# Calculated volume per atom and density of elemental crystals

Below are volume per atom and density for 19 elemental crystals. These are calculated values, obtained with PBE in VASP 6.6.1.

| crystal | volume per atom (Å³) | density (g/cm³) |
|---|---|---|
| Cl (P4/mmm) | 30.8 | 1.9 |
| Ge (F-43m) | 23.9 | 5.1 |
| Ag (Fm-3m) | 21.6 | 8.3 |
| I (Fmm2) | 59.6 | 3.5 |
| Ni (Fddd) | 11.0 | 8.9 |
| Sn (Cmce) | 29.9 | 6.6 |
| Te (Pnma) | 31.8 | 6.7 |
| Pb (R-3c) | 32.5 | 10.6 |
| Cr (hcp) | 11.9 | 7.3 |
| Pd (C2/c) | 16.0 | 11.0 |
| K (Imma) | 78.5 | 0.8 |
| Na (Pmm2) | 37.5 | 1.0 |
| Re (I4/mmm) | 15.0 | 20.6 |
| Tl (Cmmm) | 34.1 | 10.0 |
| Sr (C2/m) | 55.6 | 2.6 |
| Mn (Pm-3n) | 10.8 | 8.4 |
| Ba (C2/m) | 64.8 | 3.5 |
| Au (Pm-3n) | 18.6 | 17.6 |
| Na (I4/mmm) | 37.0 | 1.0 |

A higher density tends to go with a smaller volume per atom. This is a tendency, not a strict rule. The tendency does not hold for Pb and Cr. Here Pb has the higher density, 10.6 g/cm³ against 7.3 g/cm³, but a larger volume per atom, 32.5 Å³ against 11.9 Å³. Pb has the larger volume per atom, yet it is denser than Cr. Its atoms are heavier on average: 207 u against 52 u. Density is the mean atomic mass divided by the volume per atom, so the heavier atoms outweigh the larger volume. For K the volume per atom is 78.5 Å³, the largest value here. For Mn it is 10.8 Å³, the smallest value.